So far, 12 crystals that contain nitrogen have been calculated with PBE in Quantum ESPRESSO, and their band gaps are listed in the table. As input, the calculations used structures previously relaxed with rev-vdW-DF2. The column of mean atomic masses follows from each formula and needs no calculation.

```
crystal,structure,band gap (eV),mean atomic mass (u)
BN,P-6m2,4.354,12.4
BN,R3m,4.130,12.4
BN,P6_3/mmc,3.535,12.4
BN,Fmm2,3.433,12.4
AlB2N3,Amm2,3.072,15.1
Al2B3N5,Fmm2,2.575,15.6
AlBN2,Pmma,2.435,16.5
B2PN,Pmm2,1.319,16.7
AlB3PN3,Imm2,1.215,16.6
B2AsN,Pmm2,0.577,27.6
BeSiN2,P-6m2,0.000,16.3
B3Sb2N5,Fmm2,0.000,34.6
```

Looking across the table, mean atomic mass tends to fall as band gap rises, although the trend is not strict. Against this trend, B2PN has a larger band gap than BeSiN2 (1.319 eV and 0.000 eV), but its mean atomic mass of 16.7 u is higher than the 16.3 u of BeSiN2.

As is usual for PBE, the band gaps here are likely smaller than measured ones.